We report the minimum direct gap, lattice parameter a and density of 8 crystals of space group P6_3mc that contain tellurium. The values were obtained from r2SCAN+D3(BJ) calculations in the unnamed code. The calculations do not provide the mean atomic mass. It is obtained from the formula of each crystal.

| crystal | mean atomic mass (u) | minimum direct gap (eV) | a (Å) | density (g/cm³) |
|---|---|---|---|---|
| WTeSe | 130 | 1.400 | 3.41 | 9.47 |
| BiTeF | 119 | 1.676 | 4.16 | 7.29 |
| MoTeS | 85 | 1.468 | 3.35 | 6.69 |
| Ga2TeSe | 87 | 0.921 | 3.92 | 5.22 |
| BiTeBr | 139 | 1.470 | 4.29 | 6.54 |
| BiTeCl | 124 | 1.557 | 4.26 | 6.21 |
| BiTeI | 154 | 1.547 | 4.36 | 6.64 |
| GaInTe2 | 110 | 0.685 | 4.18 | 5.50 |

Across the table, the lattice parameter a spans from 3.35 Å for MoTeS up to 4.36 Å for BiTeI. On the whole, the lattice parameter a and the mean atomic mass rise together, with a larger lattice parameter a mostly matching a higher mean atomic mass. A departure from this pattern appears for GaInTe2 and WTeSe. The lattice parameter a is larger for GaInTe2 (4.18 Å) than for WTeSe (3.41 Å), yet the mean atomic mass is lower for GaInTe2 (110 u) than for WTeSe (130 u). For the 4 crystals that contain bismuth, the mean lattice parameter a is 4.27 Å. The remaining crystals average 3.71 Å.